The values in the table are not measured but calculated: mean nearest-neighbour distance, work function and density of states near the Fermi level for 15 films that contain yttrium, obtained with PBEsol in the unnamed code.

| crystal | crystal structure | film | mean nearest-neighbour distance (Å) | work function (eV) | DOS within 0.2 eV of the Fermi level (states/eV per atom) |
|---|---|---|---|---|---|
| AcLaY2(111) | – | 9 Å, Y at the surface | 3.546 | 3.3 | 2.14 |
| Ac3Y2(110) | – | 10 Å, Y at the surface | 3.576 | 3.1 | 1.88 |
| YScSb(100) | P4/nmm | 10.7 Å | 3.022 | 3.5 | 1.17 |
| Y4InAgHg2(11-20) | R-3m | 12.9 Å | 3.083 | 3.7 | 1.05 |
| Y4AlNi3(001) | – | 11 Å, Al at the surface | 2.624 | 3.5 | 1.00 |
| YMgAg(10-10) | P-62m | 19.6 Å | 2.882 | 3.3 | 0.94 |
| YNi2Si2(100) | I4/mmm | 3.9 Å | 2.334 | 4.3 | 0.77 |
| Y5AuTe4(001) | – | 9 Å, Y at the surface | 2.916 | 3.2 | 0.70 |
| YPt2Ge2(110) | P4/nmm | 6.3 Å | 2.571 | 4.3 | 0.68 |
| YNi(001) | – | 11 Å, Ni at the surface | 2.586 | 3.2 | 0.63 |
| YWO4(010) | Cmmm | 13.8 Å | 1.996 | 3.9 | 0.52 |
| YNi2B2C(100) | I4/mmm | 5.3 Å | 1.819 | 4.2 | 0.51 |
| YSn3(111) | Cu3Au type | 8.1 Å | 3.176 | 4.1 | 0.50 |
| YCu2Si2(100) | I4/mmm | 3.9 Å | 2.449 | 4.1 | 0.38 |
| Y4HfN5(110) | I4/m | 16.0 Å | 2.274 | 1.5 | 0.18 |

On the whole, a larger mean nearest-neighbour distance goes with a higher density of states near the Fermi level in this table. Not every pair follows this. Although YSn3(111) has a larger mean nearest-neighbour distance than YNi2Si2(100) (3.176 Å against 2.334 Å), its density of states near the Fermi level is lower (0.50 states/eV per atom against 0.77 states/eV per atom). Of the crystals in the table, Ac3Y2(110) has the largest mean nearest-neighbour distance, 3.576 Å, and YNi2B2C(100) the smallest, 1.819 Å.